Overview of bulk modulus, Debye temperature, elastic constant C33 and density in crystals of space group P4/mmm

The table lists the bulk modulus, Debye temperature, elastic constant C33 and density of 13 crystals of space group P4/mmm, calculated with SevenNet-0 in SevenNet.

| crystal | bulk modulus (GPa) | elastic Debye temperature (K) | C33 (GPa) | density (g/cm³) |
|---|---|---|---|---|
| TiCrN2 | 319.17 | 628.6 | 614.7 | 5.687 |
| ZrHfCO | 267.87 | 471.0 | 543.7 | 10.010 |
| MnIr | 214.34 | 325.9 | 372.4 | 15.804 |
| Co6WMo | 278.95 | 401.8 | 353.6 | 11.311 |
| TaNbW2 | 251.77 | 221.6 | 307.6 | 15.595 |
| BaSr2Nb3O9 | 170.29 | 477.7 | 307.4 | 5.860 |
| TaCo6W | 254.76 | 354.7 | 294.3 | 12.524 |
| Sr2ScTaO6 | 149.49 | 511.5 | 269.0 | 6.044 |
| PdPt | 184.51 | 228.6 | 204.9 | 16.087 |
| Al4Ni3Ag | 143.34 | 336.8 | 195.2 | 6.203 |
| Fe3CoNi2 | 141.25 | 367.3 | 187.6 | 8.435 |
| KGeI2Br | 18.52 | 156.3 | 37.5 | 3.820 |
| NaBi | 22.69 | 117.6 | 34.5 | 6.606 |

In general, a higher bulk modulus goes with a higher elastic constant C33 in this table. TaCo6W is an exception to this: its bulk modulus is higher than that of MnIr (254.76 GPa against 214.34 GPa), yet its elastic constant C33 is lower (294.3 GPa against 372.4 GPa). A mean bulk modulus of 261.83 GPa is found for the 3 crystals that contain tungsten. The other crystals average 163.15 GPa. The largest and smallest values of bulk modulus are found for TiCrN2 (319.17 GPa) and KGeI2Br (18.52 GPa) respectively.